**Crystals of space group P4/mmm that contain tungsten and their elastic constant C33 and maximum zone-centre phonon frequency without LO shift**

Below are 10 crystals of space group P4/mmm that contain tungsten. For each, the elastic constant C33 and maximum zone-centre phonon frequency without LO shift are given. The values come from PET-OMAD-S calculations in UPET 0.3.1.

\begin{tabular}{lrr}
\hline
crystal & C33 (GPa) & max. phonon at Γ, no LO shift (cm⁻¹) \\
\hline
TiRu6W & 381.27 & 233 \\
TaNbW2 & 307.34 & 239 \\
TiRu5W4 & 419.26 & 286 \\
WMo3 & 434.32 & 254 \\
ZnPdW6 & 312.79 & 225 \\
BaHf2W2S6 & 125.91 & 395 \\
SrHf2W2S6 & 134.71 & 397 \\
VWSi4 & 454.60 & 422 \\
AlRh2W & 338.56 & 336 \\
PtWMo2 & 379.16 & 221 \\
\hline
\end{tabular}

The elastic constant C33 ranges from 125.91 GPa for BaHf2W2S6 to 454.60 GPa for VWSi4. No consistent relation between the elastic constant C33 and the maximum zone-centre phonon frequency without LO shift appears in this set.